**On the maximum shift of a host atom, defect formation energy and maximum atomic spin moment of point defects in crystals that contain niobium**

For 6 point defects in crystals that contain niobium we list here the maximum shift of a host atom, defect formation energy and maximum atomic spin moment, which were obtained from calculations with PBEsol, carried out in Quantum ESPRESSO.

\begin{tabular}{lrrrrr}
\hline
crystal & crystal structure & defect & max. shift of a host atom (Å) & defect formation energy (eV) & max. spin moment of an atom (μB) \\
\hline
TiNbCo4 & F-43m & Ti-on-Nb antisite, cell of 24 atoms & 0.0 & -0.4 & 0.45 \\
NbCo3 & Cu3Au type & Nb vacancy, cell of 31 atoms & 0.1 & 3.5 & 1.14 \\
TaNb2VO8 & Cmm2 & O vacancy (site 2 of 4), cell of 23 atoms & 0.2 & 6.0 & 1.48 \\
NaLiNb2O6 & R3 & Li-on-Nb antisite (site 1 of 2), cell of 40 atoms & 0.4 & 12.2 & 0.66 \\
Li2TaNbO6 & R3 & Li-on-Ta antisite, cell of 40 atoms & 0.2 & 13.0 & 0.79 \\
Ta3NbO10 & P1 & Ta vacancy (site 1 of 3), cell of 27 atoms & 1.7 & 13.3 & 0.29 \\
\hline
\end{tabular}

Among these crystals the maximum shift of a host atom is largest for the Ta vacancy in Ta3NbO10, at 1.7 Å, and smallest for the Ti-on-Nb antisite in TiNbCo4, at 0.0 Å. A tendency can be seen between the two properties, in that a larger maximum shift of a host atom usually comes with a higher defect formation energy. Compare the Li-on-Nb antisite in NaLiNb2O6 and the Li-on-Ta antisite in Li2TaNbO6. Although the maximum shift of a host atom of the Li-on-Nb antisite in NaLiNb2O6 is larger (0.4 Å against 0.2 Å), its defect formation energy (12.2 eV) is lower than the 13.0 eV of the Li-on-Ta antisite in Li2TaNbO6.

The energies of the defects, all of them neutral, are stated for atoms exchanged with the pure elements.